# Calculated density of states near the Fermi level, Fermi velocity and volume per atom for a set of crystals that contain iridium

For each of 8 crystals that contain iridium, we calculated the density of states near the Fermi level, Fermi velocity and volume per atom with LDA, using SIESTA.

| crystal | DOS within 0.2 eV of the Fermi level (states/eV per atom) | mean Fermi velocity (×10⁵ m/s) | volume per atom (Å³) |
|---|---|---|---|
| LiGa2Ir (Heusler) | 0.39 | 8.14 | 13.42 |
| IrSi (CsCl type) | 1.14 | 3.25 | 13.09 |
| PtIr3 (P-6m2) | 1.32 | 4.33 | 14.19 |
| InIrP (half-Heusler) | 0.50 | 5.84 | 18.21 |
| LiIr2Sn (Heusler) | 0.27 | 9.16 | 14.38 |
| NiIr3 (P-6m2) | 1.33 | 3.53 | 13.09 |
| TaCoIrRu (Pmmm) | 0.86 | 3.98 | 13.30 |
| IrTe2 (CdI2 type) | 0.58 | 5.90 | 23.86 |

With almost equal Fermi velocity, 5.84 ×10⁵ m/s for InIrP and 5.90 ×10⁵ m/s for IrTe2, the two crystals still differ clearly in volume per atom: 18.21 Å³ and 23.86 Å³. There is a general trend for the Fermi velocity and the volume per atom to rise together, although it does not hold for every crystal. The trend has exceptions. LiGa2Ir has a higher Fermi velocity than InIrP (8.14 ×10⁵ m/s against 5.84 ×10⁵ m/s), yet its volume per atom, 13.42 Å³, is smaller than that of InIrP, 18.21 Å³. The tendency fails for LiIr2Sn and IrTe2 as well. Although LiIr2Sn is the one with the higher Fermi velocity, at 9.16 ×10⁵ m/s versus 5.90 ×10⁵ m/s, its volume per atom of 14.38 Å³ is smaller than the 23.86 Å³ of IrTe2.